Point defects in crystals that contain nitrogen: change in volume per atom and density of states near the Fermi level

What this table holds is the change in volume per atom and density of states near the Fermi level of 8 point defects in crystals that contain nitrogen. None of it is measured: every value comes from PBE calculations run in VASP 6.6.1.

\begin{tabular}{lrrrr}
\hline
crystal & crystal structure & defect & change in volume (\%) & DOS within 0.4 eV of the Fermi level (states/eV per atom) \\
\hline
Nb3VC2N2 & P-6m2 & 16.7\% Bi & 15.217 & 0.497 \\
TiNb2CN2 & P-3m1 & Mn-doped, cell of 24 atoms & 0.441 & 0.415 \\
Hf2Ti3C2N3 & I4/mmm & 25\% P & 5.903 & 0.394 \\
Zr3HfTi2N6 & Amm2 & 8.33\% O & 0.183 & 0.387 \\
TaWN2 & P-6m2 & 25\% O & 15.405 & 0.311 \\
HfN & rock salt & 6.25\% W & -0.805 & 0.296 \\
MoSiN2 & P3m1 & 11.1\% Sn & 2.984 & 0.149 \\
AlGa5P2N4 & P3m1 & 8.33\% O & 1.427 & 0.087 \\
\hline
\end{tabular}

As far as this table goes, the density of states near the Fermi level and the change in volume per atom have no clear connection. If you split the table, the 3 crystals that contain carbon come to a mean density of states near the Fermi level of 0.435 states/eV per atom, and the rest to 0.246 states/eV per atom. If you run down the column, Nb3VC2N2 with 16.7% Bi has the highest density of states near the Fermi level at 0.497 states/eV per atom, and AlGa5P2N4 with 8.33% O has the lowest at 0.087 states/eV per atom.